Calculations with PET-OMat-S in UPET gave the mean nearest-neighbour distance and density of 15 crystals of space group P3m1 that contain tin. These values are collected in the table. The column of mean atomic mass is not output of the calculations. It is taken from the formula.

| crystal | mean atomic mass (u) | mean nearest-neighbour distance (Å) | density (g/cm³) |
|---|---|---|---|
| TiSi3SnC3 | 35.86 | 2.006 | 4.22 |
| WSnC2 | 81.64 | 2.087 | 9.20 |
| TiSiSnC | 51.67 | 2.108 | 4.78 |
| ZrHfSnO6 | 53.82 | 2.201 | 8.01 |
| Si4Ge5Sn2C | 60.41 | 2.344 | 4.50 |
| Si11Sn | 35.64 | 2.390 | 2.75 |
| Si2GeSn | 61.88 | 2.464 | 4.14 |
| Si2Ge5Sn | 67.25 | 2.471 | 4.59 |
| SiGe6Sn | 72.82 | 2.496 | 4.83 |
| V3Mn3SnPb | 80.44 | 2.532 | 9.02 |
| Ge2SnPb2C | 115.06 | 2.556 | 7.23 |
| Ge5Sn3 | 89.91 | 2.585 | 5.23 |
| Ni4Cu5Sn3 | 75.72 | 2.590 | 9.21 |
| ZrHfSnSe6 | 95.81 | 2.753 | 6.24 |
| Au7Pd2Sn3 | 162.31 | 2.836 | 14.23 |

Where the mean nearest-neighbour distance is larger, the mean atomic mass is mostly higher too. Si2GeSn is an exception. Its mean nearest-neighbour distance is larger than that of WSnC2, 2.464 Å against 2.087 Å. Yet its mean atomic mass is lower, 61.88 u against 81.64 u.